For 7 crystals of space group Pm-3m that contain nitrogen, we calculate the maximum atomic spin moment and degree of spin polarisation near the Fermi level with PBE, running the calculations in FLEUR, and collect the results in the table below. All calculations start from crystal structures that PBEsol has already relaxed. One column, the mean atomic mass, stands apart: the formula determines it, not the calculations.

```
crystal	max. spin moment of an atom (μB)	mean atomic mass (u)	degree of spin polarisation (%)
Cr4C3N	1.483	32.25	42.68
Co4N	1.904	49.95	79.02
Cr4CN3	1.925	32.75	39.54
Fe3PdN	2.469	57.59	57.79
HfCr3N4	2.513	48.81	34.80
Mn3PdN	2.705	57.05	12.85
Fe4N	2.857	47.48	36.37
```

No crystal here has a maximum atomic spin moment above that of Fe4N, 2.857 μB, and none falls below that of Cr4C3N, 1.483 μB. Sort the crystals by degree of spin polarisation near the Fermi level, and their maximum atomic spin moments mostly run the other way. The trend does not hold for Co4N and Cr4C3N. The degree of spin polarisation near the Fermi level of Co4N (79.02 %) exceeds that of Cr4C3N (42.68 %), while the maximum atomic spin moment of Co4N (1.904 μB) is larger than the 1.483 μB of Cr4C3N. On average, the maximum atomic spin moment comes to 1.974 μB for the 3 crystals that contain chromium and to 2.484 μB for the rest.